# Comparing crystals that contain tungsten by maximum zone-centre phonon frequency without LO shift, elastic constant C44, minimum optical phonon frequency and Poisson's ratio

The table below lists the maximum zone-centre phonon frequency without LO shift, elastic constant C44, minimum optical phonon frequency and Poisson's ratio of 10 crystals that contain tungsten. All values were calculated with PET-MAD-S 1.6 in UPET 0.3.1.

| crystal | structure | max. phonon at Γ, no LO shift (cm⁻¹) | C44 (GPa) | min. optical phonon at Γ (cm⁻¹) | Poisson's ratio |
|---|---|---|---|---|---|
| TaW2Mo3 | P4/mmm | 237.6 | 94.61 | 84.2 | 0.2927 |
| Ti3Cu2W | P4/mmm | 260.3 | 62.07 | 92.2 | 0.3748 |
| Al5RuW2 | P4/mmm | 378.0 | 83.33 | 47.8 | 0.2923 |
| TiW2Si5Ge | I4mm | 423.3 | 173.36 | 106.2 | 0.1733 |
| W2Si3Ge | P4mm | 441.8 | 172.05 | 127.0 | 0.1626 |
| AgWO3 | cubic perovskite | 621.8 | 55.39 | 95.3 | 0.3393 |
| Ta2Nb2WC5 | R-3m | 627.0 | 195.73 | 64.4 | 0.2734 |
| TiWGeC | R3m | 645.9 | 80.88 | 96.1 | 0.2723 |
| Hf3W2C5 | I-4m2 | 723.3 | 77.95 | 63.3 | 0.3439 |
| NaScW2O8 | I-4 | 927.6 | 27.25 | 87.7 | 0.3637 |

The two ends of the elastic constant C44 column are Ta2Nb2WC5, whose value of 195.73 GPa is the highest, and NaScW2O8, whose value of 27.25 GPa is the lowest. The elastic constant C44 mostly runs against the Poisson's ratio, so that a higher Poisson's ratio tends to come with a lower elastic constant C44. This does not hold for TaW2Mo3 and TiWGeC. Although TaW2Mo3 has the higher Poisson's ratio of the two (0.2927 against 0.2723), its elastic constant C44 is higher, at 94.61 GPa against 80.88 GPa. A similar Poisson's ratio does not mean a similar elastic constant C44 here. The Poisson's ratio is 0.2734 for Ta2Nb2WC5 and 0.2723 for TiWGeC, while the elastic constant C44 is 195.73 GPa and 80.88 GPa.